The table lists the band gap and lattice parameter a of 10 crystals with the rock-salt structure that contain oxygen, calculated with MS2 in GPAW 26.7.0. The mean atomic mass column followed directly from each formula and was not calculated.

| crystal | band gap (eV) | mean atomic mass (u) | a (Å) |
|---|---|---|---|
| ZrO | 0.0 | 53.6 | 4.554 |
| MgO | 5.2 | 20.2 | 4.212 |
| LaO | 0.0 | 77.5 | 5.121 |
| SrO | 3.6 | 51.8 | 5.165 |
| CdO | 0.0 | 64.2 | 4.696 |
| ZnO | 0.9 | 40.7 | 4.271 |
| LiO | 0.0 | 11.5 | 4.044 |
| CaO | 4.0 | 28.0 | 4.809 |
| NiO | 0.6 | 37.3 | 4.189 |
| CeO | 0.0 | 78.1 | 4.928 |

The lattice parameter a was largest for SrO, with 5.165 Å, and smallest for LiO, with 4.044 Å. Where the lattice parameter a was larger, the mean atomic mass was usually higher too. SrO (lattice parameter a 5.165 Å, mean atomic mass 51.8 u) and CdO (lattice parameter a 4.696 Å, mean atomic mass 64.2 u) did not fit: the crystal with the larger lattice parameter a had the lower mean atomic mass. Down one group of the periodic table, the lattice parameter a rose steadily: MgO 4.212 Å, CaO 4.809 Å, SrO 5.165 Å.